The table lists elastic constant C13, bulk modulus, elastic constant C33 and elastic constant C44 for 16 crystals that contain oxygen. All values were calculated at the LDA level with VASP.

```
crystal    structure  C13 (GPa)  bulk modulus (GPa)  C33 (GPa)  C44 (GPa)
SrCdO2          R-3m         90              127.92      181.3      48.76
ZnCdSn2O6         R3        106              164.21      193.8      32.11
LuYO3           P3m1        117              172.62      205.0     100.81
ScInO3           R-3        129              190.80      245.8      77.03
ZnO         P4_2/mnm        136              148.62      254.1      32.65
TiWO4          I-4m2         46              208.60      270.5      60.98
LiTaO2      P6_3/mmc         55              183.59      270.8      70.60
MgTiO3           R-3        106              191.39      287.0      88.91
AlInO3           R32        133              215.67      308.8      89.13
AlGa2InO6         R3        134              222.07      334.9      85.59
NbO2          rutile        204              269.18      362.2      92.82
ZrHfGe2O8      I-4m2        151              225.62      476.0      91.92
ScGaCu2O4      P-3m1        123              168.87      485.1      23.48
HfO2          rutile        169              243.34      516.0     108.35
AlAgO2          R-3m         84              187.56      550.2      21.36
W3MoO12       P4/mmm         49              253.03      661.7      67.39
```

The largest value of bulk modulus belongs to NbO2 (269.18 GPa), the smallest to SrCdO2 (127.92 GPa). Elastic constant C33 and bulk modulus tend to rise together across the table.

The tendency does not hold for ScGaCu2O4 compared with TiWO4. Although ScGaCu2O4 has the higher elastic constant C33 (485.1 GPa, against 270.5 GPa for TiWO4), its bulk modulus of 168.87 GPa is lower than the 208.60 GPa of TiWO4. Similar elastic constant C33 does not imply similar bulk modulus: ZrHfGe2O8 has 476.0 GPa and 225.62 GPa, ScGaCu2O4 has 485.1 GPa and 168.87 GPa.